A table of crystals that contain oxygen with their band gaps

Calculations with r2SCAN+rVV10 in VASP supply the band gaps of 10 crystals that contain oxygen, and these values make up the table below. It should be mentioned that the crystal structures had been relaxed with PBEsol before these values were calculated. The column of mean atomic masses is derived from the formulas and not from the calculations. It should be borne in mind that calculations of this kind do not show whether all of these crystals can be made. Some of them exist only on paper.

| crystal | structure | mean atomic mass (u) | band gap (eV) |
|---|---|---|---|
| KLaTiO4 | I4mm | 41.4 | 2.408 |
| GaInO3 | P6_3/mmc | 46.5 | 2.126 |
| MnSnO3 | R-3 | 44.3 | 0.740 |
| Li4ZnFeO4 | P-3m1 | 21.3 | 0.000 |
| Mg2Cd3O5 | Imm2 | 46.6 | 1.052 |
| Si2GePbO8 | C2 | 38.7 | 2.421 |
| Mg2Zn3O5 | Imm2 | 32.5 | 2.065 |
| BaSrZr2O6 | Fm-3m | 50.3 | 3.813 |
| ZnGeO2 | Pmc2_1 | 42.5 | 2.395 |
| W2MoO9 | Cmmm | 50.6 | 0.554 |

No consistent connection between the band gap and the mean atomic mass can be discerned in these data. The band gap is largest for BaSrZr2O6, which reaches 3.813 eV, and smallest for Li4ZnFeO4, which has 0.000 eV.